# Calculated maximum atomic spin moment, degree of spin polarisation near the Fermi level and density of states near the Fermi level for crystals of space group Cmmm

The table below lists the maximum atomic spin moment, degree of spin polarisation near the Fermi level and density of states near the Fermi level of 17 crystals of space group Cmmm, all calculated with LDA in FLEUR. Before these calculations, the structures had been relaxed with PBEsol.

```
crystal	max. spin moment of an atom (μB)	degree of spin polarisation (%)	DOS within 0.2 eV of the Fermi level (states/eV per atom)
Co3Cu2Pt	1.570	69.1	1.295
Fe2CoIr	2.526	9.7	0.996
FeCo2Sn3	1.230	63.6	1.086
FeNi3	2.517	66.3	1.111
Co3Cu	1.558	67.7	1.156
Fe2Co3Pt	2.659	54.4	0.969
Fe2CoPd	2.680	43.2	0.836
FeIr2Sn3	1.519	67.3	0.936
CoCu	1.501	65.2	1.119
TiMnGa2	2.204	5.8	0.706
CoW7	1.085	25.4	0.805
Fe2NiPt	2.590	26.9	0.723
VSnS4	0.877	54.0	0.488
Ni3Cu	0.443	56.1	1.432
FePd3	3.062	57.0	1.046
Mn2Co3Pt	2.520	7.5	1.512
Fe2Ni5Pt	2.803	60.4	0.883
```

Within this table, knowing the maximum atomic spin moment doesn't help much in guessing the degree of spin polarisation near the Fermi level. The maximum atomic spin moment hardly differs between FeNi3 (2.517 μB) and Mn2Co3Pt (2.520 μB), yet the degree of spin polarisation near the Fermi level does: 66.3 % against 7.5 %.

FePd3 has the largest maximum atomic spin moment in the table at 3.062 μB, and Ni3Cu the smallest at 0.443 μB. 9 of the crystals contain iron. Their maximum atomic spin moment averages 2.398 μB, while the others come to 1.470 μB.